Sheets that contain selenium: minimum direct gap, electron affinity and ionisation energy

Here we compare minimum direct gap, electron affinity and ionisation energy for 15 sheets that contain selenium. The values come from calculations with PBE0@PBE, run in GPAW 26.7.0. The geometry was not relaxed here. That step used rev-vdW-DF2 beforehand.

```
crystal	form	minimum direct gap (eV)	electron affinity (eV)	ionisation energy (eV)
MoTeSe	2 layers	2.53	2.939	4.74
SnSe	2 layers	1.85	2.980	4.83
Pb2TeSe	single layer	1.89	3.101	4.93
GeSe	single layer	2.22	2.854	5.07
PbSe	4 layers	1.98	3.144	5.11
GeSnSeS	2 layers	1.96	3.305	5.21
W2SeS3	4 layers	2.69	3.185	5.37
WMoTe2Se2	single layer	2.40	2.995	5.39
WSe2	2 layers	2.88	3.096	5.59
Sb2Se3	2 layers	1.97	3.810	5.65
GaSe	3 layers	2.60	3.474	6.03
CdPSe3	single layer	3.23	3.611	6.58
ZrSeS	4 layers	2.98	4.514	6.64
PtSn3Se8	single layer	2.31	4.457	6.67
PbSeO3	single layer	5.76	1.588	7.20
```

The largest minimum direct gap belongs to PbSeO3 (5.76 eV). The smallest minimum direct gap belongs to SnSe (1.85 eV). Crystals with a higher ionisation energy mostly have a larger minimum direct gap as well. The trend is not strict. Not every crystal fits. GeSnSeS has a higher ionisation energy than MoTeSe (5.21 eV against 4.74 eV), but a smaller minimum direct gap (1.96 eV against 2.53 eV).